This table holds calculated density, formation energy and mean nearest-neighbour distance for 8 crystals of space group Fm-3m. The calculations used SevenNet-0 and were run in SevenNet 0.13.0.

| crystal | density (g/cm³) | formation energy (eV/atom) | mean nearest-neighbour distance (Å) |
|---|---|---|---|
| Na3ScF6 | 2.519 | −3.1495 | 2.2280 |
| Ca6TiO8 | 3.219 | −3.0390 | 2.2155 |
| Rb2SnBr6 | 3.867 | −1.3507 | 2.9235 |
| ThB12 | 5.455 | −0.3027 | 1.8360 |
| Sr2TaAlO6 | 6.549 | −3.1040 | 2.1083 |
| TiTaSn2O6 | 7.200 | −2.1557 | 2.1715 |
| YCd3 | 7.580 | −0.2952 | 3.1181 |
| TaW3 | 18.319 | −0.2099 | 2.7834 |

In this set, TaW3 has the highest formation energy and Na3ScF6 the lowest formation energy, with values of −0.2099 eV/atom and −3.1495 eV/atom. Where the formation energy is higher, the density is mostly higher too. Against this trend, Rb2SnBr6 has a density of 3.867 g/cm³, which is lower than the 6.549 g/cm³ of Sr2TaAlO6, although its formation energy of −1.3507 eV/atom is higher than the −3.1040 eV/atom of Sr2TaAlO6. Crystals that contain oxygen (3 of them) average −2.7662 eV/atom in formation energy, while the others average −1.0616 eV/atom.